Calculated values of net spin moment per atom and energy above the bulk are given for 6 sheets that contain iodine. All calculations were carried out in VASP at the PBE+D3(BJ) level.

\begin{tabular}{lrrr}
\hline
crystal & form & net moment per atom (μB) & energy above the bulk (J/m²) \\
\hline
Fe2AsI & 4 layers & 1.15 & 0.71 \\
NiICl & 3 layers & 0.65 & 0.33 \\
CrI2 & 4 layers & 1.33 & 0.30 \\
NiI2 & 4 layers & 0.67 & 0.29 \\
TiCrI6 & 3 layers & 0.50 & 0.28 \\
Ce2TeI2 & 2 layers & 0.48 & 0.27 \\
\hline
\end{tabular}

The energy above the bulk ranges from 0.27 J/m² for Ce2TeI2 to 0.71 J/m² for Fe2AsI. The net spin moment per atom and the energy above the bulk largely increase together: the higher the energy above the bulk, the larger the net spin moment per atom in most cases. One deviation is found for Fe2AsI and CrI2. The energy above the bulk is 0.71 J/m² for Fe2AsI and 0.30 J/m² for CrI2, while the net spin moment per atom is 1.15 μB and 1.33 μB, so the net spin moment per atom of Fe2AsI is smaller despite its higher energy above the bulk.